What follows are the calculated distance to the site's neighbours, change in volume per atom and substitution energy of 8 point defects in crystals that contain magnesium. The method was MACE-MPA-0, and the program was MACE 0.3.16.

| crystal | crystal structure | defect | mean distance to neighbours (Å) | change in volume (%) | substitution energy (eV) |
|---|---|---|---|---|---|
| MgAl | R-3m | Ge-doped, cell of 32 atoms | 3.03 | −0.10 | −0.2 |
| CaMg2Bi2 | P-3m1 | Ge-doped, cell of 30 atoms | 2.92 | −1.50 | 0.5 |
| MgSe2 | Pa-3 | I-doped, cell of 24 atoms | 2.91 | 2.13 | 0.5 |
| Mg4TeSe3 | P-43m | Cl-doped, cell of 32 atoms | 2.84 | −0.38 | 0.1 |
| MgSe | wurtzite | Ga-doped, cell of 48 atoms | 2.51 | −0.92 | 2.0 |
| MgZrInC | P-6m2 | B-doped, cell of 32 atoms | 2.34 | 0.72 | 0.9 |
| MgSiO3 | R-3 | Li-doped, cell of 40 atoms | 2.18 | 0.15 | 1.5 |
| Mg4ZnO5 | R-3m | Al-doped, cell of 40 atoms | 2.00 | 0.15 | −1.3 |

Sorting the crystals by distance to the site's neighbours does not sort them by substitution energy in any recognisable way. The substitution energy spans a range from −1.3 eV for Al-doped Mg4ZnO5 to 2.0 eV for Ga-doped MgSe.

The defects are all neutral. Their energies are given for atoms exchanged with the pure elements.